## Sheets that contain selenium compared by minimum direct gap, ionisation energy and electron affinity

We report here the minimum direct gap, ionisation energy and electron affinity of 10 sheets that contain selenium. Each value comes from a PBE calculation run in VASP. Structural relaxation had been done separately, with PBE+D3(BJ), prior to the calculations reported here.

\begin{tabular}{lrrrr}
\hline
crystal & form & minimum direct gap (eV) & ionisation energy (eV) & electron affinity (eV) \\
\hline
GaInSe2 & 4 layers & 0.907 & 5.289 & 4.40 \\
Ga3Se2S & single layer & 2.262 & 5.954 & 3.80 \\
ZrHfSe4 & single layer & 0.414 & 5.484 & 5.09 \\
As2Se3 & 2 layers & 0.787 & 5.125 & 4.39 \\
TiPtSnSe6 & 3 layers & 0.509 & 5.372 & 4.89 \\
TiSe2 & parallel, Se over Se & 0.696 & 5.941 & 5.65 \\
BiSbTe2Se & 3 layers & 0.437 & 4.899 & 4.52 \\
Bi2Se3 & 3 layers & 0.392 & 5.501 & 5.11 \\
PtSnSe4 & single layer & 1.442 & 5.891 & 4.47 \\
In2SeS & 2 layers & 1.289 & 5.751 & 4.49 \\
\hline
\end{tabular}

There is a general tendency for the electron affinity to be smaller in crystals whose minimum direct gap is larger. An exception is found in TiSe2 and ZrHfSe4. The minimum direct gap is 0.696 eV for TiSe2 and 0.414 eV for ZrHfSe4, so TiSe2 has the larger minimum direct gap, while its electron affinity, 5.65 eV, is larger than that of ZrHfSe4, 5.09 eV. Of all entries, Bi2Se3 shows the smallest minimum direct gap, 0.392 eV, and Ga3Se2S the largest, 2.262 eV.